## Crystals of three elements compared by basal-plane phonon-limited resistivity at 300 K and Debye temperature

Unnamed-code calculations with PBEsol give the basal-plane phonon-limited resistivity at 300 K and Debye temperature of the 10 crystals of three elements listed here.

| crystal | structure | basal-plane phonon-limited resistivity at 300 K (μΩ cm) | elastic Debye temperature (K) |
|---|---|---|---|
| TaNb2Mo3 | P4/mmm | 4 | 377.15 |
| Al3PtRu2 | P4/mmm | 8 | 455.71 |
| TaMoSi | P-62m | 78 | 456.07 |
| Ti2TaAl5 | P4/mmm | 18 | 513.42 |
| ScTi2N | P6_3/mmc | 77 | 536.28 |
| TiAl2Co | P4/mmm | 16 | 593.35 |
| Zr2HfN3 | P-3m1 | 12 | 604.78 |
| Ta3MoN4 | P-6m2 | 27 | 608.25 |
| TaMoC2 | P-3m1 | 36 | 630.21 |
| Ti2CO | R-3m | 11 | 817.27 |

Among these crystals, Ti2CO shows the highest Debye temperature and TaNb2Mo3 the lowest, with 817.27 K and 377.15 K. The basal-plane phonon-limited resistivity at 300 K appears unrelated to the Debye temperature within this set. For Al3PtRu2 and TaMoSi, the Debye temperatures are close (455.71 K, 456.07 K), the basal-plane phonon-limited resistivities at 300 K distinctly apart (8 μΩ cm, 78 μΩ cm).